For 7 films that contain magnesium, the table gives the ionisation energy, surface energy, electron affinity and minimum direct gap as calculated with PBEsol. The calculations were run in Quantum ESPRESSO 7.5.

| crystal | crystal structure | film | ionisation energy (eV) | surface energy (J/m²) | electron affinity (eV) | minimum direct gap (eV) |
|---|---|---|---|---|---|---|
| CaMgS2(11-20) | R-3m | 5.7 Å | 4.309 | 1.028 | 2.831 | 1.5 |
| CaMg2Bi2(11-20) | P-3m1 | 4.7 Å | 4.537 | 0.540 | 3.315 | 1.2 |
| MgHg4Te5(100) | I-4m2 | 6.9 Å | 4.891 | 0.236 | 4.153 | 0.7 |
| MgHf2O5(001) | Cmcm | 10.4 Å | 5.420 | 1.828 | 1.868 | 3.7 |
| ScAlMgO4(11-20) | R3m | 4.9 Å | 5.488 | 1.459 | 2.084 | 3.4 |
| La2MgTiO6(010) | P2_1/c | 11.1 Å | 5.786 | 1.171 | 2.837 | 3.0 |
| Mg2Zn2SeS3(11-20) | P3m1 | 3.9 Å | 6.294 | 0.398 | 3.394 | 2.9 |

Of all the crystals here, MgHg4Te5(100) has the largest electron affinity (4.153 eV), while MgHf2O5(001) has the smallest (1.868 eV). On the whole, the electron affinity tends to be smaller where the surface energy is higher. La2MgTiO6(010) and CaMgS2(11-20) go against this. The surface energy of La2MgTiO6(010) is higher (1.171 J/m² against 1.028 J/m²), but its electron affinity is larger than that of CaMgS2(11-20) (2.837 eV against 2.831 eV). The 3 crystals that contain oxygen have a mean electron affinity of 2.263 eV, the others one of 3.423 eV.